# Elastic constant C13 and maximum zone-centre phonon frequency without LO shift of crystals of three elements

The table lists the elastic constant C13 and maximum zone-centre phonon frequency without LO shift of 11 crystals of three elements, as calculated with SevenNet-0 in SevenNet.

<table>
<tr><th>crystal</th><th>C13 (GPa)</th><th>max. phonon at Γ, no LO shift (cm⁻¹)</th></tr>
<tr><td>TiMoB2 (I4_1md)</td><td>194</td><td>698.1</td></tr>
<tr><td>VMo2N3 (P-6m2)</td><td>173</td><td>443.7</td></tr>
<tr><td>TaNbC2 (P4/mmm)</td><td>156</td><td>525.8</td></tr>
<tr><td>Pd4SiGe (P-6m2)</td><td>131</td><td>240.2</td></tr>
<tr><td>SrRuO3 (P4/mbm)</td><td>128</td><td>520.6</td></tr>
<tr><td>MgCuO2 (R-3m)</td><td>115</td><td>494.6</td></tr>
<tr><td>LuYO3 (P3m1)</td><td>106</td><td>509.6</td></tr>
<tr><td>MnFe2Ni (P3m1)</td><td>94</td><td>403.3</td></tr>
<tr><td>ThNi2H2 (P6/mmm)</td><td>80</td><td>777.4</td></tr>
<tr><td>La2PN (P4/nmm)</td><td>50</td><td>462.7</td></tr>
<tr><td>Al2SeO2 (I4/mmm)</td><td>21</td><td>712.9</td></tr>
</table>

The maximum zone-centre phonon frequency without LO shift shows no clear dependence on the elastic constant C13 among these crystals. With 777.4 cm⁻¹, the maximum zone-centre phonon frequency without LO shift of ThNi2H2 is the highest in the table. That of Pd4SiGe, 240.2 cm⁻¹, is the lowest.